### Computed densities of states near the Fermi level for crystals of two elements

Using LDA in VASP 6.6.1, we calculated the densities of states near the Fermi level of 12 crystals of two elements, and the results are listed below. Structure relaxation was done separately, with PBE, ahead of the calculations reported here. The mean atomic mass is not a calculated result. It follows directly from the formula.

```
crystal          DOS within 0.2 eV of the Fermi level (states/eV per atom)  mean atomic mass (u)
Ta3B2 (P4/mbm)                                                         0.3                 112.9
Al3Ag (P2/c)                                                           0.4                  47.2
Ge3Sn (R3m)                                                            0.1                  84.1
TiGe2 (Fddd)                                                           0.4                  64.4
Ni2B (I4/mcm)                                                          0.6                  42.7
Zr3O (R-3c)                                                            0.5                  72.4
V2Se5 (I4/mmm)                                                         0.8                  71.0
Cu2Sb (P4/nmm)                                                         0.3                  83.0
TiW2 (C2/m)                                                            0.9                 138.5
WO2 (P4_2/mnm)                                                         0.3                  71.9
Ag5Pd3 (I4/mmm)                                                        0.4                 107.3
HfTi2 (C2/m)                                                           1.2                  91.4
```

There is no obvious link between density of states near the Fermi level and mean atomic mass among these crystals. The highest density of states near the Fermi level in the table belongs to HfTi2 (1.2 states/eV per atom). The lowest density of states near the Fermi level belongs to Ge3Sn (0.1 states/eV per atom). The 3 crystals that contain titanium have a mean density of states near the Fermi level of 0.8 states/eV per atom. The rest average 0.4 states/eV per atom.